# Calculated volume per atom, density of states near the Fermi level and maximum zone-centre phonon frequency without LO shift for crystals of three elements

Each row holds one of 11 crystals of three elements, with its volume per atom, density of states near the Fermi level and maximum zone-centre phonon frequency without LO shift as calculated by PBEsol in Quantum ESPRESSO 7.5.

```
crystal	structure	volume per atom (Å³)	DOS within 0.2 eV of the Fermi level (states/eV per atom)	max. phonon at Γ, no LO shift (cm⁻¹)
NiW2B2	Immm	10.16	0.30	653
CuAuSn	I4/mmm	17.71	0.30	183
NiPdSi2	P4mm	12.69	0.28	393
HfTa3C4	Pm-3m	11.21	0.28	667
NaHgF2	R-3m	16.03	0.26	400
MoPbO3	cubic perovskite	12.53	0.40	584
Ti2GaCu	P4/mmm	14.38	0.86	256
Sc3PbC	Pm-3m	18.26	0.50	503
YRh3B	Pm-3m	14.30	0.68	544
TiVSi	half-Heusler	17.39	1.08	323
HfTi2C3	I4/mmm	10.77	0.14	679
```

In most cases, a crystal whose maximum zone-centre phonon frequency without LO shift is higher has a smaller volume per atom. Sc3PbC and Ti2GaCu run against this tendency: Sc3PbC has the higher maximum zone-centre phonon frequency without LO shift (503 cm⁻¹ against 256 cm⁻¹), yet its volume per atom is larger (18.26 Å³ against 14.38 Å³). With maximum zone-centre phonon frequencies without LO shift of 393 cm⁻¹ and 400 cm⁻¹, NiPdSi2 and NaHgF2 are almost alike in this respect. Their volumes per atom, 12.69 Å³ and 16.03 Å³, are not.